Values of elastic constant C33 and lattice parameter c for crystals of space group R-3c

This table lists the elastic constant C33 and lattice parameter c of 11 crystals of space group R-3c, calculated with SevenNet-0 in SevenNet 0.13.0.

| crystal | C33 (GPa) | c (Å) |
|---|---|---|
| MgTiO3 | 249.40 | 13.336 |
| TiZnO3 | 244.83 | 13.650 |
| NbCuO3 | 229.48 | 14.444 |
| CuOsO3 | 226.59 | 13.917 |
| Ni2O3 | 216.30 | 13.556 |
| LiNbO3 | 206.72 | 13.899 |
| Y2O3 | 166.79 | 15.249 |
| NiAu2Sn3 | 123.93 | 16.293 |
| AgAu2Sn3 | 92.60 | 17.564 |
| CuBiO3 | 85.83 | 15.802 |
| Rb3CuO2 | 50.35 | 14.912 |

At 249.40 GPa, the elastic constant C33 of MgTiO3 is the highest elastic constant C33 here. The lowest elastic constant C33 is that of Rb3CuO2, at 50.35 GPa. The lattice parameter c and the elastic constant C33 mostly move in opposite directions, so a larger lattice parameter c usually means a lower elastic constant C33. NiAu2Sn3 doesn't follow this tendency: its lattice parameter c is larger than that of Rb3CuO2 (16.293 Å against 14.912 Å), yet its elastic constant C33 is higher (123.93 GPa against 50.35 GPa).